**A table of maximum shift of a host atom and outward shift of the neighbours for point defects in crystals that contain ruthenium**

The table lists the maximum shift of a host atom and outward shift of the neighbours of 16 point defects in crystals that contain ruthenium. All values were calculated with MACE-MPA-0 in MACE 0.3.16.

```
crystal,crystal structure,defect,max. shift of a host atom (Å),mean outward shift of neighbours (Å)
Al4NiRhRu2,Pmm2,"Ni-on-Al antisite (next to 6 Al, 2 Rh and 6 Ru), cell of 32 atoms",0.034,-0.017
RuSb2,Pnnm,"Sb vacancy, −2.4% biaxial strain in the (001) plane, cell of 23 atoms",0.138,0.105
IrRu,WC type,"Ir-on-Ru antisite, cell of 36 atoms",0.011,0.010
TaNbRu6,P4/mmm,"Ta vacancy, cell of 31 atoms",0.074,-0.071
Ir5Ru3,Amm2,"Ru vacancy (site 2 of 3), cell of 31 atoms",0.022,-0.010
K2RuMoO6,P4/mmm,"O vacancy (next to 2 Ru), cell of 29 atoms",0.171,0.170
PtRu2,R32,"Ru-on-Pt antisite, cell of 24 atoms",0.032,-0.024
Al3NiRu,I4mm,"Ru-on-Ni antisite, cell of 25 atoms",0.053,0.011
TiRuTe,half-Heusler,"Te vacancy, cell of 23 atoms",0.086,0.052
Ir2RuWO8,Cmmm,"O vacancy (next to 1 Ir, 1 Ru and 1 W), cell of 23 atoms",0.457,-0.258
Ru4Si3Ge,R3,"Ge-on-Si antisite, cell of 32 atoms",0.060,0.020
Al4CuRu,P4/mmm,"Ru-on-Al antisite, cell of 24 atoms",0.187,-0.067
Al6Co3NiRu2,Pmmm,"Al-on-Co antisite (site 1 of 2), cell of 24 atoms",0.143,0.129
RuMo3Si8,Cmmm,"Si vacancy (next to 3 Mo, 1 Ru and 4 Si), cell of 23 atoms",0.192,-0.044
TiNbRu2,P4/mmm,"Ti vacancy, cell of 31 atoms",0.108,0.052
Ru3WO8,Pmmm,"O vacancy (site 2 of 4), cell of 23 atoms",0.108,0.040
```

The outward shift of the neighbours does not follow the maximum shift of a host atom in any clear way.